## Minimum optical phonon frequency and density of states near the Fermi level for crystals that contain calcium

Here is what I got for 6 crystals that contain calcium. The table lists their minimum optical phonon frequency and density of states near the Fermi level, all calculated with AM05 in SIESTA.

```
crystal  structure  min. optical phonon at Γ (cm⁻¹)  DOS within 0.2 eV of the Fermi level (states/eV per atom)
CaCuP     P6_3/mmc                              106                                                       0.14
CaCuSb    P6_3/mmc                               25                                                       0.10
CaPd2P2     I4/mmm                               90                                                       0.35
CaCd2       I4/mmm                              110                                                       0.42
CaAl2       I4/mmm                              179                                                       0.46
CaLi2       I4/mmm                              184                                                       0.77
```

Of all the entries, CaLi2 comes out with the highest minimum optical phonon frequency (184 cm⁻¹), while the lowest minimum optical phonon frequency belongs to CaCuSb (25 cm⁻¹). In general, the minimum optical phonon frequency and the density of states near the Fermi level go up together here. Where the minimum optical phonon frequency is higher, the density of states near the Fermi level tends to be higher too. It doesn't hold for every pair. For CaCuP I get a minimum optical phonon frequency of 106 cm⁻¹ and a density of states near the Fermi level of 0.14 states/eV per atom, for CaPd2P2 a minimum optical phonon frequency of 90 cm⁻¹ and a density of states near the Fermi level of 0.35 states/eV per atom, so CaCuP has the higher minimum optical phonon frequency but its density of states near the Fermi level is lower.